We calculate maximum atomic spin moment and gap between filled and empty levels for 7 nitrogen-doped crystals with LDA, using SIESTA, and list them below. The geometries are those relaxed beforehand with r2SCAN.

| crystal | crystal structure | defect | max. spin moment of an atom (μB) | gap between filled and empty levels (eV) |
|---|---|---|---|---|
| SrS | rock salt | N-doped, cell of 54 atoms | 0.750 | 0.000 |
| PbO2 | Pbcn | N-doped, cell of 24 atoms | 0.921 | 0.000 |
| Sn2SeS3 | Imm2 | N-doped, cell of 24 atoms | 0.751 | 0.077 |
| SiO2 | P4_2/mnm | N-doped, cell of 24 atoms | 0.732 | 0.426 |
| Na4SeSO8 | F222 | N-doped, cell of 28 atoms | 0.792 | 0.384 |
| LiAsO3 | R-3 | N-doped, cell of 40 atoms | 0.817 | 0.884 |
| Na2SO4 | Fddd | N-doped, cell of 28 atoms | 0.726 | 0.344 |

Knowing the maximum atomic spin moment of a crystal here says little about its gap between filled and empty levels.